### Product of resistivity and mean free path, formation energy and Drude plasma energy in crystals that contain silver, calculated values

r2SCAN calculations in the unnamed plane-wave code supply the product of resistivity and mean free path, formation energy and Drude plasma energy for the 7 crystals that contain silver of this table.

```
crystal	structure	resistivity × mean free path (×10⁻¹⁶ Ω m²)	formation energy (eV/atom)	Drude plasma energy (eV)
Ag2AuSb	P3m1	9.596	0.166	8.32
Cu2AgSn	P-6m2	7.975	0.214	8.20
Al2CuAg	Heusler	9.442	0.011	7.31
AgRhRu2	P3m1	6.011	0.195	6.85
Ta3Ag	Cu3Au type	7.120	0.314	5.63
MgScAg2	Heusler	10.467	-0.273	5.48
TiAl2Ag	I-4m2	9.585	-0.156	4.85
```

Ta3Ag has the highest formation energy in the table (0.314 eV/atom). The lowest belongs to MgScAg2 (-0.273 eV/atom). Crystals with a larger product of resistivity and mean free path tend to have a lower formation energy, though not in every case. Ag2AuSb runs against this: its product of resistivity and mean free path is larger than that of Al2CuAg (9.596 ×10⁻¹⁶ Ω m² against 9.442 ×10⁻¹⁶ Ω m²), yet its formation energy is higher (0.166 eV/atom against 0.011 eV/atom). For Ag2AuSb and TiAl2Ag, the product of resistivity and mean free path is close, at 9.596 ×10⁻¹⁶ Ω m² and 9.585 ×10⁻¹⁶ Ω m². The formation energy, at 0.166 eV/atom and -0.156 eV/atom, is not.